**Films with (111) faces: work function and density of states near the Fermi level**

Here you find 11 films with (111) faces with their work function and density of states near the Fermi level, all calculated with LDA using GPAW 26.7.0. The crystal structures come from an earlier relaxation with PBEsol.

| crystal | crystal structure | film | work function (eV) | DOS within 0.2 eV of the Fermi level (states/eV per atom) |
|---|---|---|---|---|
| Pt2Rh3(111) | – | 11 Å, Pt at the surface | 5.961 | 1.25 |
| Rh3Ir2(111) | – | 11 Å, Ir at the surface | 5.920 | 1.32 |
| Pd(111) | – | 11 Å, Pd at the surface | 5.619 | 2.21 |
| Rh(111) | – | 11 Å, Rh at the surface | 5.568 | 1.54 |
| Ni(111) | fcc | 12.0 Å | 5.473 | 1.80 |
| Co(111) | fcc | 18.0 Å | 5.422 | 1.11 |
| CoSi2(111) | fluorite | 9.2 Å | 5.297 | 0.67 |
| MnBe3(111) | Cu3Au type | 9.3 Å | 5.290 | 0.50 |
| NiSi2(111) | fluorite | 12.4 Å | 4.699 | 0.32 |
| W(111) | bcc | 5.5 Å | 4.471 | 0.84 |
| TiZn3(111) | Cu3Au type | 8.9 Å | 4.361 | 0.82 |

As a rule, where the density of states near the Fermi level is higher, the work function is larger too. Not every pair fits. The work function of Ni(111) is smaller than that of Pt2Rh3(111) (5.473 eV against 5.961 eV), although the density of states near the Fermi level of Ni(111) is higher (1.80 states/eV per atom against 1.25 states/eV per atom). Among the 3 crystals that contain rhodium, the work function averages 5.816 eV. The remaining crystals average 5.079 eV.